Here we turn to 7 crystals with the Heusler structure. Their Fermi velocity and volume per atom, as listed in the table, come from calculations with revPBE performed in SIESTA 5.4.2. Strictly speaking, the mean atomic mass is not an outcome of the calculations but a consequence of the composition given by the formula.

```
crystal  mean Fermi velocity (×10⁵ m/s)  volume per atom (Å³)  mean atomic mass (u)
LiAl2Pd                            10.8                14.562                  41.8
Al2CdPd                             7.5                17.282                  68.2
ScGa2Ru                             5.2                16.052                  71.4
Ni2AuGe                             5.0                13.753                  96.7
Ni2AuSn                             6.0                14.985                 108.3
Hf2TiMo                             3.7                19.532                 125.2
Ni2AuPb                             4.7                15.844                 130.4
```

Broadly speaking, mean atomic mass and Fermi velocity move in opposite directions: the crystals whose mean atomic mass is higher mostly show a lower Fermi velocity. A comparison of Ni2AuSn with ScGa2Ru runs the other way. With 108.3 u against 71.4 u, the mean atomic mass of Ni2AuSn is higher, while its Fermi velocity, 6.0 ×10⁵ m/s against 5.2 ×10⁵ m/s, is higher. At the upper end of the Fermi velocity values stands LiAl2Pd with 10.8 ×10⁵ m/s. The lower end is held by Hf2TiMo, with 3.7 ×10⁵ m/s. Replacing one element by the next member below it in the same group, as in Ni2AuGe 5.0 ×10⁵ m/s, Ni2AuSn 6.0 ×10⁵ m/s, Ni2AuPb 4.7 ×10⁵ m/s, does not shift the Fermi velocity the same way at every step.

Slightly too large volumes, and therefore slightly too low densities, are usual for revPBE.